**Tabulated elastic constant C12, Poisson's ratio and elastic constant C44 of crystals of space group P-3m1**

Calculations with LDA in SIESTA provided the elastic constant C12, Poisson's ratio and elastic constant C44 of 15 crystals of space group P-3m1, which are listed in the table below.

```
crystal	C12 (GPa)	Poisson's ratio	C44 (GPa)
VWN2	267	0.240	301
TaVN2	257	0.239	304
HfMoN2	194	0.233	261
Sc2GaN3	140	0.266	105
Ni2RuGe6	122	0.399	31
Sc2InN3	121	0.243	112
MgCd2F6	104	0.376	58
Al6Ni2Ru	86	0.325	50
BaPb2P2	61	0.409	25
PtPb2	46	0.386	25
CaMg2Bi2	30	0.241	29
SrMg2Bi2	26	0.234	29
Pb3Te2Se	25	0.260	50
BaMg2Bi2	24	0.243	29
ReSeS	4	0.271	19
```

In general, a higher elastic constant C12 goes with a higher elastic constant C44, although the trend is not strict. The comparison of BaPb2P2 with Pb3Te2Se departs from the trend: the elastic constant C12 is 61 GPa for BaPb2P2 and 25 GPa for Pb3Te2Se, but the elastic constant C44 is 25 GPa and 50 GPa, so BaPb2P2 has the lower value. Of all entries, VWN2 shows the highest elastic constant C12 and ReSeS the lowest, with values of 267 GPa and 4 GPa.